The table holds minimum direct gap and electron affinity for 12 films with (100) faces that contain oxygen. The values come from PBE calculations run in VASP 6.6.1.

```json
[
  {"crystal": "Mg2Zn3O5(100)", "crystal structure": "C2/m", "film": "3.4 Å", "minimum direct gap (eV)": 1.88, "electron affinity (eV)": 4.18},
  {"crystal": "YScO3(100)", "crystal structure": "Pnma", "film": "11.5 Å", "minimum direct gap (eV)": 3.41, "electron affinity (eV)": 2.45},
  {"crystal": "TiO2(100)", "crystal structure": "rutile", "film": "11.6 Å", "minimum direct gap (eV)": 2.03, "electron affinity (eV)": 5.59},
  {"crystal": "ZnSiO3(100)", "crystal structure": "C2/m", "film": "19.9 Å", "minimum direct gap (eV)": 1.43, "electron affinity (eV)": 5.01},
  {"crystal": "Mg3Zn2O5(100)", "crystal structure": "C2/m", "film": "17.5 Å", "minimum direct gap (eV)": 0.33, "electron affinity (eV)": 3.92},
  {"crystal": "ZrHfO4(100)", "crystal structure": "Pmmn", "film": "5.4 Å", "minimum direct gap (eV)": 2.61, "electron affinity (eV)": 2.27},
  {"crystal": "Al2O3(100)", "crystal structure": "–", "film": "12 Å, Al at the surface", "minimum direct gap (eV)": 4.39, "electron affinity (eV)": 2.64},
  {"crystal": "CsClO3(100)", "crystal structure": "Pmn2_1", "film": "16.4 Å", "minimum direct gap (eV)": 5.29, "electron affinity (eV)": 1.07},
  {"crystal": "LaNbSi2O8(100)", "crystal structure": "I-4m2", "film": "6.9 Å", "minimum direct gap (eV)": 2.56, "electron affinity (eV)": 4.64},
  {"crystal": "Ta2O5(100)", "crystal structure": "Cmmm", "film": "5.8 Å", "minimum direct gap (eV)": 2.76, "electron affinity (eV)": 3.79},
  {"crystal": "ScPO4(100)", "crystal structure": "I-4", "film": "14.3 Å", "minimum direct gap (eV)": 2.72, "electron affinity (eV)": 4.11},
  {"crystal": "LaVO4(100)", "crystal structure": "I4_1/amd", "film": "11.3 Å", "minimum direct gap (eV)": 3.08, "electron affinity (eV)": 4.12}
]
```

As a rule, a larger minimum direct gap goes with a smaller electron affinity, though not in every case. An exception: LaNbSi2O8(100), with minimum direct gap 2.56 eV, has an electron affinity of 4.64 eV, while Mg3Zn2O5(100), with minimum direct gap 0.33 eV, has 3.92 eV. So LaNbSi2O8(100) has the larger minimum direct gap, but its electron affinity is larger. The trend fails for LaVO4(100) and ZrHfO4(100) as well: although LaVO4(100) has the larger minimum direct gap of the two (3.08 eV, compared with 2.61 eV for ZrHfO4(100)), its electron affinity of 4.12 eV is larger than the 2.27 eV of ZrHfO4(100). Nearly equal minimum direct gap does not mean nearly equal electron affinity. For ZrHfO4(100) and LaNbSi2O8(100) the minimum direct gap is 2.61 eV and 2.56 eV, the electron affinity 2.27 eV and 4.64 eV. Electron affinity ranges from 1.07 eV for CsClO3(100) to 5.59 eV for TiO2(100).